The mean nearest-neighbour distance, band gap and effective electron mass of crystals of space group C2/m

The table lists the mean nearest-neighbour distance, band gap and effective electron mass of 6 crystals of space group C2/m. All values were calculated with rVV10 in the unnamed plane-wave code.

| crystal | mean nearest-neighbour distance (Å) | band gap (eV) | electron mass (mₑ) |
|---|---|---|---|
| H4C9SN2 | 1.2533 | 0.50 | 1.961 |
| Nb2Sn3S10 | 2.5002 | 0.39 | 0.628 |
| AlB2N3 | 1.5012 | 2.75 | 0.493 |
| PtSnS4 | 2.4677 | 0.59 | 0.407 |
| ZrPtS4 | 2.4873 | 0.38 | 0.390 |
| GeSnSb4S8 | 2.7214 | 0.35 | 0.218 |

In most pairs of crystals, the one with the larger mean nearest-neighbour distance has the smaller band gap. Nb2Sn3S10 and ZrPtS4 break the tendency. With 2.5002 Å, the mean nearest-neighbour distance of Nb2Sn3S10 is larger than the 2.4873 Å of ZrPtS4. Its band gap, 0.39 eV, is larger than the 0.38 eV of ZrPtS4. In band gap, AlB2N3 leads the table with 2.75 eV. GeSnSb4S8 comes last with 0.35 eV.